### Calculated distance to the site's neighbours and change in volume per atom of point defects in crystals that contain selenium

This table collects distance to the site's neighbours and change in volume per atom for 9 point defects in crystals that contain selenium, each calculated with PET-MAD-S 1.6 in UPET.

| crystal | crystal structure | defect | mean distance to neighbours (Å) | change in volume (%) |
|---|---|---|---|---|
| In2CuAsSe2 | I-4m2 | Sb-doped, cell of 30 atoms | 2.647 | 1.26 |
| Sn2Pb4Te5Se | P3m1 | Ge-doped, cell of 36 atoms | 3.161 | -0.51 |
| Pb2TeSe | R-3m | P-doped, cell of 28 atoms | 2.958 | -1.03 |
| Cd2SnSe2S | P3m1 | 12.5% Ga | 2.750 | -0.69 |
| CdSe | zinc blende | Te-doped, cell of 32 atoms | 2.796 | 1.30 |
| PdSe2 | Pa-3 | As-doped, cell of 24 atoms | 2.517 | -0.69 |
| CdHgTeSe | Pmm2 | 25% Sb | 2.736 | -0.36 |
| Pb2SeS | Pmmn | As-doped, cell of 32 atoms | 2.998 | -0.34 |
| Zn2SeS | P3m1 | 5.56% Al | 2.338 | 0.47 |

Sorting the table by change in volume per atom leaves the distance to the site's neighbours without any clear pattern. Ge-doped Sn2Pb4Te5Se and Zn2SeS with 5.56% Al mark the two ends of the range in distance to the site's neighbours, with 3.161 Å and 2.338 Å.